**The band gap and electron affinity of films that contain oxygen**

The table below gives the band gap and electron affinity of 8 films that contain oxygen, calculated with r2SCAN in GPAW 26.7.0.

\begin{tabular}{lrrrr}
\hline
crystal & crystal structure & film & band gap (eV) & electron affinity (eV) \\
\hline
AlPO4(110) & C222\_1 & 10.2 Å & 5.96 & 2.5 \\
BaWO4(110) & I4\_1/amd & 11.3 Å & 4.66 & 2.7 \\
TaNbO5(010) & P2\_1/m & 3.8 Å & 3.19 & 3.9 \\
HfTiO4(100) & Pmma & 7.8 Å & 2.81 & 4.2 \\
NaNO2(010) & Imm2 & 10.8 Å & 2.34 & 4.2 \\
In2O3(0001) & R-3c & 12.3 Å & 1.80 & 4.6 \\
V2Zn2O7(110) & C2/m & 5.0 Å & 2.81 & 5.2 \\
HfGeO4(010) & Cmmm & 13.3 Å & 1.94 & 5.7 \\
\hline
\end{tabular}

The band gap ranges from 1.80 eV for In2O3(0001) to 5.96 eV for AlPO4(110). Crystals with a larger band gap tend to have a smaller electron affinity. The tendency does not hold for V2Zn2O7(110) and NaNO2(010). Here the crystal with the larger band gap, V2Zn2O7(110) (2.81 eV against 2.34 eV), has the larger electron affinity (5.2 eV against 4.2 eV).